Listed below are 7 point defects in crystals that contain selenium with their maximum shift of a host atom, outward shift of the neighbours and defect formation energy. The values were calculated in SevenNet at the SevenNet-l3i5+D3(BJ) level.

<table>
<tr><th>crystal</th><th>crystal structure</th><th>defect</th><th>max. shift of a host atom (Å)</th><th>mean outward shift of neighbours (Å)</th><th>defect formation energy (eV)</th></tr>
<tr><td>BiSe</td><td>P-3m1</td><td>Bi vacancy (site 3 of 3), cell of 35 atoms</td><td>0.2</td><td>0.13</td><td>1.5</td></tr>
<tr><td>Bi2Te2Se</td><td>R-3m</td><td>Te vacancy, cell of 34 atoms</td><td>0.1</td><td>0.05</td><td>1.5</td></tr>
<tr><td>Hf2Se3S</td><td>P3m1</td><td>Se-on-S antisite, cell of 24 atoms</td><td>0.0</td><td>0.04</td><td>0.6</td></tr>
<tr><td>W2Mo2Se7S</td><td>P3m1</td><td>S-on-Se antisite (site 2 of 7), cell of 36 atoms</td><td>0.0</td><td>-0.03</td><td>-0.5</td></tr>
<tr><td>GaIn3Te2Se2</td><td>P3m1</td><td>Se-on-Te antisite (next to 3 In), cell of 32 atoms</td><td>0.1</td><td>-0.06</td><td>-0.5</td></tr>
<tr><td>Sb4Te3Se3</td><td>C2/m</td><td>Sb vacancy (next to 2 Se and 4 Te), cell of 29 atoms</td><td>0.2</td><td>-0.06</td><td>1.0</td></tr>
<tr><td>Mg3Zn2CdSe6</td><td>P3m1</td><td>Se vacancy (site 2 of 6), cell of 35 atoms</td><td>0.9</td><td>-0.47</td><td>3.9</td></tr>
</table>

The defect formation energy tended to follow the maximum shift of a host atom. Crystals whose maximum shift of a host atom was larger generally showed a higher defect formation energy. The Se-on-Te antisite in GaIn3Te2Se2 and the Se-on-S antisite in Hf2Se3S went against this. With a maximum shift of a host atom of 0.1 Å, the Se-on-Te antisite in GaIn3Te2Se2 exceeded the Se-on-S antisite in Hf2Se3S, at 0.0 Å, yet the defect formation energy of the Se-on-Te antisite in GaIn3Te2Se2 was -0.5 eV and thus lower than the 0.6 eV of the Se-on-S antisite in Hf2Se3S.

All defects were taken as neutral, with energies referred to atoms exchanged with the pure elements.